Computed gap between filled and empty levels and defect formation energy for oxygen vacancies in crystals that contain oxygen

This table gathers 9 oxygen vacancies in crystals that contain oxygen and gives the gap between filled and empty levels and defect formation energy of each, as PBE predicts them in CP2K.

```json
[
  {"crystal": "Al2O3", "crystal structure": "C2/m", "defect": "O vacancy (site 2 of 3), cell of 59 atoms", "gap between filled and empty levels (eV)": 3.46, "defect formation energy (eV)": 6.1},
  {"crystal": "Ga4GeO8", "crystal structure": "C2/m", "defect": "O vacancy (next to 1 Ga and 2 Ge), cell of 25 atoms", "gap between filled and empty levels (eV)": 2.32, "defect formation energy (eV)": 3.8},
  {"crystal": "TaNb2BiO10", "crystal structure": "Amm2", "defect": "O vacancy (site 2 of 6), cell of 27 atoms", "gap between filled and empty levels (eV)": 1.66, "defect formation energy (eV)": -1.1},
  {"crystal": "SiGe3O8", "crystal structure": "Immm", "defect": "O vacancy (site 3 of 3), cell of 35 atoms", "gap between filled and empty levels (eV)": 1.48, "defect formation energy (eV)": 4.0},
  {"crystal": "La2Lu2Y2O9", "crystal structure": "P3m1", "defect": "O vacancy (next to 3 La, 3 Lu and 6 O), cell of 44 atoms", "gap between filled and empty levels (eV)": 1.18, "defect formation energy (eV)": 6.1},
  {"crystal": "Cd2WMoO8", "crystal structure": "P2", "defect": "O vacancy (site 4 of 4), cell of 23 atoms", "gap between filled and empty levels (eV)": 0.95, "defect formation energy (eV)": 4.0},
  {"crystal": "Y2TaNbO8", "crystal structure": "P2", "defect": "O vacancy (site 4 of 4), cell of 23 atoms", "gap between filled and empty levels (eV)": 0.70, "defect formation energy (eV)": 6.2},
  {"crystal": "TaNbO5", "crystal structure": "Pm", "defect": "O vacancy (site 3 of 5), cell of 27 atoms", "gap between filled and empty levels (eV)": 0.30, "defect formation energy (eV)": 5.3},
  {"crystal": "WMoO6", "crystal structure": "P4mm", "defect": "O vacancy (next to 1 W), cell of 31 atoms", "gap between filled and empty levels (eV)": 0.00, "defect formation energy (eV)": 3.0}
]
```

Between the O vacancy in WMoO6, at 0.00 eV, and the O vacancy in Al2O3, at 3.46 eV, lie the gaps between filled and empty levels of all the other crystals. We find no obvious pattern linking the gap between filled and empty levels to the defect formation energy across the table. These are neutral defects, with energies given for atoms exchanged with the pure elements.